**Volume per atom, density and minimum direct gap in crystals that contain tantalum from calculations**

For 13 crystals that contain tantalum, the volume per atom, density and minimum direct gap were calculated with LDA. The calculations were done in VASP 6.6.1. The table shows the results. The mean atomic mass depends only on the chemical formula. It is therefore not a calculated property.

```
crystal            structure  volume per atom (Å³)  density (g/cm³)  minimum direct gap (eV)  mean atomic mass (u)
Ba3SrTa2O9             P-3m1                14.978            7.432                    3.517                  67.0
LuScTa2O8              I-4m2                13.140            7.475                    3.911                  59.2
Ba2TaAsO6              Fm-3m                13.756            7.563                    2.110                  62.7
Ta3Al3N8                 P-6                13.676            6.382                    1.739                  52.6
Rb2TaNbO6             P4/mmm                12.787            7.023                    1.897                  54.1
LaTaO4                P2_1/c                13.127            8.093                    3.500                  64.0
TaInSn2O6             P4/mmm                13.261            7.878                    1.675                  62.9
TaSbO5                  I4mm                18.278            4.967                    1.968                  54.7
K2TaNbO6              P4/mmm                12.416            5.992                    1.960                  44.8
TaAgO3      cubic perovskite                12.118            9.231                    2.113                  67.4
Li2TaSbN4               C2/m                10.465            7.391                    0.896                  46.6
TaInPb2O6             P4/mmm                13.431            9.967                    2.184                  80.6
TaO2F               P4_2/mmc                14.766            6.521                    2.421                  58.0
```

The density ranges from 4.967 g/cm³ for TaSbO5 to 9.967 g/cm³ for TaInPb2O6. Crystals with a higher density tend to have a higher mean atomic mass as well. This is a general trend and not a strict rule.

One exception can be seen when Li2TaSbN4 is compared with TaSbO5. Li2TaSbN4 has the higher density, 7.391 g/cm³ against 4.967 g/cm³. But its mean atomic mass is lower, 46.6 u against 54.7 u. TaSbO5 is less dense than Li2TaSbN4. This happens although the atoms of TaSbO5 are heavier. Its volume per atom of 18.278 Å³ is larger than the 10.465 Å³ of Li2TaSbN4. That volume difference is the whole explanation. Compare Ba3SrTa2O9 and Li2TaSbN4. Their density is almost the same, 7.432 g/cm³ and 7.391 g/cm³. Their mean atomic mass is not, with 67.0 u for Ba3SrTa2O9 and 46.6 u for Li2TaSbN4.